**Calculated density, volume per atom and formation energy of crystals that contain silicon**

Using GPAW 26.7.0, the density, volume per atom and formation energy were calculated at the WC level for 15 crystals that contain silicon, and the values are summarised in the following table. It should be borne in mind that the mean atomic mass is determined by the formula and not by the calculations.

```
crystal      structure  density (g/cm³)  volume per atom (Å³)  formation energy (eV/atom)  mean atomic mass (u)
SiGeO4            Cmmm             5.24                   8.7                      -2.205                    27
SiC             P6_3mc             3.21                  10.4                      -0.259                    20
WSiC2             P3m1             8.47                  11.6                       0.289                    59
Fe6SiGe2         P-62m             7.88                  11.9                      -0.212                    56
Si3GeC2           P3m1             3.87                  12.9                       0.191                    30
SiO2            P3_221             2.56                  13.0                      -2.770                    20
SiSn         CsCl type             5.88                  20.7                       0.404                    73
SiSn         rock salt             5.60                  21.8                       0.270                    73
SiGe              Imm2             3.69                  22.7                       0.123                    50
CdCuAgSiSe4        I-4             5.56                  23.5                      -0.334                    78
SrMgSi          P4/nmm             3.07                  25.3                      -0.435                    47
In2CdSiAs4       I-42m             5.37                  25.9                      -0.144                    84
SiSn              P3m1             4.56                  26.7                       0.118                    73
SiGeSn2           P3m1             5.08                  27.6                       0.086                    85
K2PtSi2          P-3m1             2.98                  36.7                       0.055                    66
```

- The volume per atom and the mean atomic mass broadly increase together across the table.
- SrMgSi and SiSn (CsCl type) depart from this pattern: with 25.3 Å³ against 20.7 Å³, SrMgSi has the larger volume per atom, yet its mean atomic mass of 47 u is lower than the 73 u found for SiSn (CsCl type).
- Another departure from the tendency concerns K2PtSi2 and CdCuAgSiSe4, with volume per atom values of 36.7 Å³ and 23.5 Å³ and mean atomic mass values of 66 u and 78 u, respectively, so that the larger volume per atom is here accompanied by the lower mean atomic mass.
- The 3 crystals that contain carbon have a mean volume per atom of 11.6 Å³, compared with 22.0 Å³ for the remainder.
- The largest volume per atom in the table is that of K2PtSi2 (36.7 Å³), and the smallest is that of SiGeO4 (8.7 Å³).